**Calculated elastic constant C12, transverse speed of sound and minimum optical phonon frequency for crystals of four elements**

Calculations with PET-OMat-S+D3(BJ) in UPET give the elastic constant C12, transverse speed of sound and minimum optical phonon frequency of the 13 crystals of four elements shown in the table. The mean atomic mass is not a result of the calculations. It follows directly from the chemical formula.

<table>
<tr><th>crystal</th><th>structure</th><th>mean atomic mass (u)</th><th>C12 (GPa)</th><th>transverse speed of sound (km/s)</th><th>min. optical phonon at Γ (cm⁻¹)</th></tr>
<tr><td>YScGaN3</td><td>P3m1</td><td>40.93</td><td>134.2</td><td>3.59</td><td>90.15</td></tr>
<tr><td>Sc2Ga3InN6</td><td>P3m1</td><td>41.50</td><td>126.0</td><td>4.28</td><td>67.44</td></tr>
<tr><td>AlGa2In3N6</td><td>P3m1</td><td>49.58</td><td>98.9</td><td>3.41</td><td>51.41</td></tr>
<tr><td>YScB2S6</td><td>R-3</td><td>34.78</td><td>65.0</td><td>3.12</td><td>51.53</td></tr>
<tr><td>YScIn2N4</td><td>P4mm</td><td>52.44</td><td>64.5</td><td>3.97</td><td>102.40</td></tr>
<tr><td>LaScB2S6</td><td>R-3</td><td>39.78</td><td>62.9</td><td>1.92</td><td>−60.90</td></tr>
<tr><td>Ga2CdPbAs4</td><td>I-42m</td><td>94.84</td><td>46.4</td><td>2.01</td><td>39.39</td></tr>
<tr><td>Ga4Sb2AsP</td><td>I-42m</td><td>78.54</td><td>45.5</td><td>2.62</td><td>63.65</td></tr>
<tr><td>Mg4Te2SeS</td><td>P-42m</td><td>57.93</td><td>41.6</td><td>1.97</td><td>51.17</td></tr>
<tr><td>ZnHg2SeS2</td><td>P3m1</td><td>101.61</td><td>39.3</td><td>1.63</td><td>22.97</td></tr>
<tr><td>Mg3TeSeS</td><td>P3m1</td><td>51.92</td><td>39.0</td><td>1.99</td><td>23.10</td></tr>
<tr><td>AlGa2In3Sb6</td><td>P3m1</td><td>103.45</td><td>34.0</td><td>1.94</td><td>19.14</td></tr>
<tr><td>ZnAgPS4</td><td>I-4</td><td>47.49</td><td>24.3</td><td>1.95</td><td>53.47</td></tr>
</table>

As a rule, though not without exception, a crystal with a higher elastic constant C12 also has a higher transverse speed of sound. The trend does not hold for every pair. LaScB2S6 has the higher elastic constant C12 (62.9 GPa against 39.0 GPa), yet its transverse speed of sound is lower than that of Mg3TeSeS (1.92 km/s against 1.99 km/s). The elastic constant C12 ranges from 24.3 GPa for ZnAgPS4 to 134.2 GPa for YScGaN3. The mean elastic constant C12 is 105.9 GPa over the 4 crystals that contain nitrogen and 44.2 GPa over the rest. Negative entries in the phonon table are to be read as imaginary frequencies. An imaginary frequency indicates that the structure, as given, is not stable.